Crystals of the NiAs type that contain nitrogen and their formation energy and lattice parameter a

We ran PBE calculations in GPAW for 7 crystals of the NiAs type that contain nitrogen. The table shows the resulting formation energy and lattice parameter a.

| crystal | formation energy (eV/atom) | a (Å) |
|---|---|---|
| YN | -1.36 | 3.40 |
| InN | 0.49 | 3.29 |
| HfN | -1.65 | 3.16 |
| ScN | -1.66 | 3.13 |
| TiN | -1.59 | 2.94 |
| WN | -0.19 | 2.85 |
| VN | -1.01 | 2.78 |

Formation energy and lattice parameter a seem unrelated in this set of crystals. Neither follows the other in a clear way. Of all crystals in the table, InN has the highest formation energy (0.49 eV/atom). ScN has the lowest formation energy (-1.66 eV/atom).